**Computed values of maximum gap near the Fermi level and outward shift of the neighbours for germanium vacancies**

The table below lists the maximum gap near the Fermi level and outward shift of the neighbours of 11 germanium vacancies. All values were calculated with PBE using Quantum ESPRESSO.

| crystal | crystal structure | defect | max. gap near the Fermi level (eV) | mean outward shift of neighbours (Å) |
|---|---|---|---|---|
| Si2GeN4 | P2_1/m | Ge vacancy, cell of 27 atoms | 2.6 | 0.09 |
| HfSiGe2O8 | P2 | Ge vacancy (site 2 of 2), cell of 23 atoms | 2.5 | 0.16 |
| Si5Ge7N16 | P1 | Ge vacancy (site 6 of 7), cell of 27 atoms | 2.5 | 0.35 |
| Si3Ge3N8 | Pm | Ge vacancy (site 3 of 3), cell of 27 atoms | 2.3 | 0.07 |
| ZnGeO3 | R-3 | Ge vacancy, cell of 39 atoms | 1.7 | 0.25 |
| GeO2 | P3_121 | Ge vacancy, cell of 26 atoms | 1.5 | -0.23 |
| SiGe5N8 | Pm | Ge vacancy (site 2 of 5), cell of 27 atoms | 1.4 | 0.02 |
| GeSe2 | I-42d | Ge vacancy, cell of 23 atoms | 1.3 | -0.65 |
| Zr3Ge3N8 | C2 | Ge vacancy (site 2 of 2), cell of 27 atoms | 1.0 | 0.23 |
| Ge4TeSe2S | R3m | Ge vacancy (site 4 of 4), cell of 31 atoms | 0.6 | 0.10 |
| PbGeO3 | R3c | Ge vacancy, cell of 29 atoms | 0.5 | 0.22 |

When the entries are compared, no systematic connection is found between the outward shift of the neighbours and the maximum gap near the Fermi level. The values of the outward shift of the neighbours extend from -0.65 Å, obtained for the Ge vacancy in GeSe2, up to 0.35 Å, obtained for the Ge vacancy in Si5Ge7N16.